**A look at lattice parameter c and band gap on the k-point mesh in crystals of space group P6_3 that contain selenium**

For 9 crystals of space group P6_3 that contain selenium, we calculated the lattice parameter c and band gap on the k-point mesh. The calculations used PBE and were carried out in VASP. Zero stands for any gap under 0.1 eV. No calculation was needed for the mean atomic mass. The chemical formula fixes it.

| crystal | c (Å) | mean atomic mass (u) | gap on the k-point mesh (eV) |
|---|---|---|---|
| Dy3GaFeSe7 | 6.462 | 97 | 0.0 |
| Ho3Mn2Te3Se4 | 6.729 | 109 | 0.0 |
| Nd3CrFeSe7 | 6.453 | 91 | 0.0 |
| Nd3GaCoSe7 | 6.592 | 93 | 0.0 |
| Dy3GaCoSe7 | 6.499 | 97 | 0.0 |
| Tb3CoGeSe7 | 6.407 | 97 | 0.2 |
| Ho3MnCrSe7 | 6.655 | 96 | 0.3 |
| Dy3GaNiSe7 | 6.495 | 97 | 0.6 |
| Nd3GaNiSe7 | 6.583 | 93 | 0.7 |

There is no clear link between the lattice parameter c and the mean atomic mass in these crystals. The lattice parameter c spans a range from 6.407 Å for Tb3CoGeSe7 to 6.729 Å for Ho3Mn2Te3Se4.